Hydrogen interstitials: defect formation energy and maximum gap near the Fermi level

Below are the defect formation energy and maximum gap near the Fermi level of 7 hydrogen interstitials, as calculated using PBEsol in VASP.

\begin{tabular}{lrrrr}
\hline
crystal & crystal structure & defect & defect formation energy (eV) & max. gap near the Fermi level (eV) \\
\hline
CaZn2P2 & P-3m1 & H interstitial, cell of 31 atoms & 1.538 & 0.4 \\
Sr3AsCl3 & Pm-3m & H interstitial, cell of 29 atoms & 1.109 & 0.5 \\
Mg3NiF8 & P2/m & H interstitial, cell of 25 atoms & 1.645 & 0.7 \\
SiC & P6\_3mc & H interstitial, cell of 33 atoms & 2.861 & 1.4 \\
K2TaNbO6 & P4/mmm & H interstitial, cell of 41 atoms & 2.996 & 1.7 \\
Zn2SiO4 & I-42d & H interstitial, cell of 29 atoms & 1.720 & 2.6 \\
SiO2 & P4\_2/mnm & H interstitial, cell of 25 atoms & 5.567 & 5.4 \\
\hline
\end{tabular}

The maximum gap near the Fermi level ranges from 0.4 eV for the H interstitial in CaZn2P2 to 5.4 eV for the H interstitial in SiO2. There is a general tendency for the maximum gap near the Fermi level to be larger where the defect formation energy is higher. This does not hold for every pair. The H interstitial in CaZn2P2 has the higher defect formation energy (1.538 eV against 1.109 eV for the H interstitial in Sr3AsCl3), yet its maximum gap near the Fermi level is smaller: 0.4 eV against 0.5 eV. For the 3 entries that contain oxygen, the mean maximum gap near the Fermi level is 3.2 eV. The remaining entries have a mean of 0.8 eV.